The table gives calculated values of the volume per atom and density for 9 crystals of space group Cmc2_1 that contain nitrogen. The calculations were done in UPET 0.3.1 with PET-OMAD-S. The mean atomic mass does not come from the calculations, since it is fixed by the chemical formula.

\begin{tabular}{lrrr}
\hline
crystal & mean atomic mass (u) & volume per atom (Å³) & density (g/cm³) \\
\hline
B3P2N & 18.06 & 9.424 & 3.2 \\
Mg2PN3 & 20.27 & 10.840 & 3.1 \\
Al3PN2 & 23.32 & 13.003 & 3.0 \\
ScAl2N3 & 23.49 & 11.484 & 3.4 \\
Al3P2N & 26.15 & 16.305 & 2.7 \\
AlGa2N3 & 34.74 & 11.074 & 5.2 \\
Ga3P2N & 47.52 & 16.622 & 4.7 \\
Ga2InN3 & 49.38 & 12.613 & 6.5 \\
In3P2N & 70.07 & 21.545 & 5.4 \\
\hline
\end{tabular}

Ga2InN3 has the highest density in the table (6.5 g/cm³), while the lowest density belongs to Al3P2N (2.7 g/cm³). When the crystals are compared, those with a higher mean atomic mass usually also show a higher density, though there may be exceptions. Al3P2N departs from this tendency: its mean atomic mass is higher than that of B3P2N (26.15 u against 18.06 u), yet its density is lower (2.7 g/cm³ against 3.2 g/cm³). The heavier atoms of Al3P2N would on their own raise the density, but they take up more room, at 16.305 Å³ per atom against 9.424 Å³ for B3P2N. As density is the mean atomic mass divided by the volume per atom, this is why Al3P2N ends up the less dense of the two. For the crystals that contain gallium, 3 in total, the mean density is 5.5 g/cm³. For the rest it is 3.5 g/cm³.